Computed work function and density of states near the Fermi level for a set of films that contain phosphorus

The table lists the work function and density of states near the Fermi level of 14 films that contain phosphorus. All values were calculated with PBE in GPAW. The crystal structures were relaxed beforehand with PBEsol.

| crystal | crystal structure | film | work function (eV) | DOS within 0.2 eV of the Fermi level (states/eV per atom) |
|---|---|---|---|---|
| Co2P(001) | Pnma | 13.1 Å | 4.9 | 1.2 |
| MoP(11-20) | WC type | 6.4 Å | 4.5 | 0.8 |
| CoP(001) | Pnma | 5.5 Å | 5.0 | 0.7 |
| In6Sb4As5P5(11-20) | – | 10 Å, Sb at the surface | 4.6 | 0.7 |
| InP(001) | rock salt | 8.2 Å | 4.8 | 0.6 |
| NbP(11-20) | WC type | 11.5 Å | 4.0 | 0.5 |
| Zr3PN2(10-10) | – | 8 Å, P at the surface | 4.8 | 0.5 |
| AuPd2P(010) | – | 7 Å, Au at the surface | 5.0 | 0.4 |
| ZnSiP2(11-20) | R3m | 5.7 Å | 5.4 | 0.4 |
| BaIr2P2(101) | I4/mmm | 11.3 Å | 4.0 | 0.4 |
| SrSnP(100) | – | 9 Å, Sn at the surface | 3.3 | 0.4 |
| CdGeAsP(11-20) | R3m | 6.2 Å | 5.0 | 0.3 |
| Al2PN(10-10) | R-3m | 5.4 Å | 4.6 | 0.2 |
| Al5Sb2P3(110) | – | 10 Å, Sb at the surface | 4.3 | 0.1 |

The work function varies without a clear dependence on the density of states near the Fermi level. Of the crystals listed, ZnSiP2(11-20) has the largest work function, at 5.4 eV. The smallest work function belongs to SrSnP(100), at 3.3 eV.